Calculated surface energy, mean nearest-neighbour distance and band gap of films that contain indium

For 12 films that contain indium, the table gives the surface energy, mean nearest-neighbour distance and band gap as we calculate them with PBE, using VASP.

| crystal | crystal structure | film | surface energy (J/m²) | mean nearest-neighbour distance (Å) | band gap (eV) |
|---|---|---|---|---|---|
| In2Au3Bi(010) | C2/m | 8.1 Å | 0.26 | 2.931 | 0.00 |
| InAs(001) | rock salt | 14.4 Å | 0.30 | 2.833 | 0.00 |
| GaIn2As3(100) | Imm2 | 4.3 Å | 0.37 | 2.509 | 1.48 |
| AlIn2As3(11-20) | P3m1 | 4.3 Å | 0.40 | 2.528 | 1.69 |
| AlIn4P5(100) | Imm2 | 6.2 Å | 0.67 | 2.483 | 0.77 |
| InN(001) | rock salt | 4.7 Å | 0.73 | 2.319 | 0.00 |
| Al5In(010) | C2/m | 18.2 Å | 0.88 | 2.867 | 0.00 |
| Sc3AlInN5(010) | Imm2 | 4.5 Å | 0.91 | 2.137 | 1.39 |
| NbInO4(001) | P2/c | 5.2 Å | 0.96 | 1.915 | 2.52 |
| InAgO2(10-10) | R-3m | 4.8 Å | 1.36 | 2.066 | 0.00 |
| Sc3InN4(11-20) | R-3m | 6.5 Å | 2.10 | 2.102 | 0.98 |
| Sc5InN6(010) | C2/m | 9.7 Å | 2.54 | 2.128 | 0.72 |

Crystals with a higher surface energy mostly have a smaller mean nearest-neighbour distance. Al5In(010) and GaIn2As3(100) go against this tendency: Al5In(010) has the higher surface energy (0.88 J/m² against 0.37 J/m²), yet its mean nearest-neighbour distance is larger, 2.867 Å against 2.509 Å.

Likewise, Sc5InN6(010) shows the higher surface energy (2.54 J/m², compared with 0.96 J/m² for NbInO4(001)), while its mean nearest-neighbour distance is larger: 2.128 Å against 1.915 Å for NbInO4(001). The mean nearest-neighbour distance is largest for In2Au3Bi(010), at 2.931 Å, and smallest for NbInO4(001), at 1.915 Å.